For 6 crystals of two elements I have put together the refractive index and band gap below. None of these numbers are measured. They come from PBE+D3(BJ) calculations run in VASP 6.6.1. The crystal structures themselves had been relaxed beforehand with a different method, PBE. Only the mean atomic mass is not a calculated value here. It is taken from the formula of each crystal.

```
crystal           mean atomic mass (u)  long-wavelength refractive index  band gap (eV)
AlF3 (R-3c)                       21.0                             1.391           7.53
AlF3 (ReO3 type)                  21.0                             1.379           7.47
AlN (wurtzite)                    20.5                             2.133           4.04
InF3 (R-3c)                       43.0                             1.500           3.98
MgS (P3m1)                        28.2                             2.005           3.36
GaN (wurtzite)                    41.9                             2.445           1.72
```

The refractive index is highest for GaN (2.445) and lowest for AlF3 (ReO3 type) (1.379). As a rough guide, the crystals whose refractive index is higher are mostly the ones whose band gap is smaller. The tendency does not hold for AlF3 (R-3c) and AlF3 (ReO3 type). Although AlF3 (R-3c) has a higher refractive index (1.391 against 1.379), its band gap (7.53 eV) is larger than that of AlF3 (ReO3 type) (7.47 eV).